This table holds the bulk modulus, shear modulus and density that I calculated for 20 crystals that contain tin. The calculations were done with PBE in the unnamed code. The mean atomic mass is not a result of the calculations. It follows directly from the formula. PBE usually gives volumes slightly larger than measured ones, and so densities slightly too low. The results do not establish that all of these crystals can be made. Some of them are only known on paper.

```
crystal        structure  bulk modulus (GPa)  shear modulus (GPa)  mean atomic mass (u)  density (g/cm³)
SiGe2SnO8            P-1                 209                122.8                 35.00            5.840
Sn2AsP            P4/mmm                  68                 35.8                 85.83            6.138
Si5Sn               P3m1                  74                 48.2                 43.19            3.151
Ge2SnN4               Cc                 138                 70.2                 45.71            5.901
Si2Sn               P3m1                  63                 41.9                 58.29            3.824
Hf2TiSnO8             P2                 171                 46.5                 54.30            6.596
Mg3Sn               Cmmm                  42                 20.1                 47.91            3.417
Si10SnC               Cm                  88                 56.9                 34.30            2.913
Si2Ge4SnPb            Cm                  53                 34.0                 84.07            5.310
Si2GeSnO8             C2                  16                 22.8                 31.29            3.195
SnCO4               P2_1                  61                 35.5                 32.45            4.513
GeSnC2               R3m                 140                104.8                 53.84            6.232
Si5Sn2C               Cm                  79                 22.7                 48.73            3.932
Si4GeSn3            Fmm2                  58                 38.3                 67.64            4.293
ZnNiSn8             C222                  50                 15.3                107.38            7.174
LuAuSn      half-Heusler                  84                 41.2                163.55           11.034
Sn3N4               P31c                 110                 44.2                 58.88            5.615
Si6GeSn2C3            Cm                  99                 69.2                 42.88            4.047
Fe3Sn              Fm-3m                 142                 38.7                 71.56            8.718
WMo2Sn6             C222                 125                 70.0                120.89           10.083
```

Of all the crystals, SiGe2SnO8 has the highest bulk modulus, at 209 GPa, and Si2GeSnO8 has the lowest, at 16 GPa. The shear modulus and the bulk modulus tend to rise together: a higher shear modulus usually comes with a higher bulk modulus. An exception is Si10SnC: its shear modulus (56.9 GPa) is higher than that of Fe3Sn (38.7 GPa), yet its bulk modulus (88 GPa) is lower than that of Fe3Sn (142 GPa). With shear moduli of 38.3 GPa and 38.7 GPa, Si4GeSn3 and Fe3Sn are nearly alike in this respect, but not in bulk modulus, which is 58 GPa and 142 GPa.